# Results for point defects in crystals that contain magnesium: substitution energy and maximum atomic spin moment

I computed the substitution energy and maximum atomic spin moment for 13 point defects in crystals that contain magnesium with r2SCAN, using VASP, and collect the results in the following table.

```
crystal      crystal structure                      defect  substitution energy (eV)  max. spin moment of an atom (μB)
MgO                  rock salt  Au-doped, cell of 32 atoms                      8.42                             0.522
MgSiO3                     R-3  In-doped, cell of 40 atoms                      6.89                             0.093
MgZn2O3                   P3m1   N-doped, cell of 24 atoms                      5.89                             0.508
MgVO3                     Cmcm  Bi-doped, cell of 40 atoms                      5.18                             1.037
Mg3ZnO4                  Pm-3m  Cu-doped, cell of 32 atoms                      5.08                             0.673
MgMoO4                    C2/m  In-doped, cell of 24 atoms                      4.55                             0.349
Mg2SiO4                  P-3m1   B-doped, cell of 42 atoms                      4.14                             0.267
Mg3ZnGe2O8                R-3m  In-doped, cell of 28 atoms                      2.76                             0.191
MgGeAs2                  I-42d  Co-doped, cell of 40 atoms                      1.67                             2.045
Mg2InPN4                Pmn2_1  Ge-doped, cell of 64 atoms                      1.40                             0.227
Mg2ZnO3                   P2/m  Li-doped, cell of 48 atoms                      0.22                             0.079
Mg2Zn3O5                  Imm2  Mn-doped, cell of 30 atoms                     -0.44                             4.404
Ca3LiMgB3N6               R-3m   O-doped, cell of 28 atoms                     -1.44                             0.143
```

The maximum atomic spin moment ranges from 0.079 μB for Li-doped Mg2ZnO3 up to 4.404 μB for Mn-doped Mg2Zn3O5. In this table I find no clear relation between the substitution energy and the maximum atomic spin moment.